**Calculated densities of crystals of space group P2/m**

This table brings together the densities of 11 crystals of space group P2/m. The numbers come from calculations with PBE in Quantum ESPRESSO. The mean atomic mass in the table is not a calculated result but follows directly from each formula.

```
crystal     density (g/cm³)  mean atomic mass (u)
Mg7ZnO8               3.894                    23
Sc2InBN4              4.244                    34
YSc2InN4              5.723                    44
TiMo3N4               8.157                    49
Ta3NbO8               8.801                    64
CoIr2RuSi8            7.189                    64
PdPtS2                7.917                    91
ZnGaHgAs2             7.279                    97
RhRu                 12.172                   102
AlW3                 15.189                   145
NbW3                 16.220                   161
```

NbW3 stands out with the highest density in the table (16.220 g/cm³), and Mg7ZnO8 has the lowest density (3.894 g/cm³). Crystals with a higher density mostly have a higher mean atomic mass as well, though the trend is not strict. Not every crystal fits, though. Ta3NbO8 has a density of 8.801 g/cm³ against 7.279 g/cm³ for ZnGaHgAs2, but its mean atomic mass, at 64 u, is lower than the 97 u of ZnGaHgAs2. Why is ZnGaHgAs2 less dense than Ta3NbO8 when its atoms are heavier? Each atom takes up more room (22.15 Å³ against 12.01 Å³), and that outweighs the extra mass. For the 3 entries that contain nitrogen, the mean density comes to 6.041 g/cm³, while the remaining crystals average 9.833 g/cm³. PBE usually gives volumes slightly larger than measured, so densities come out slightly too low.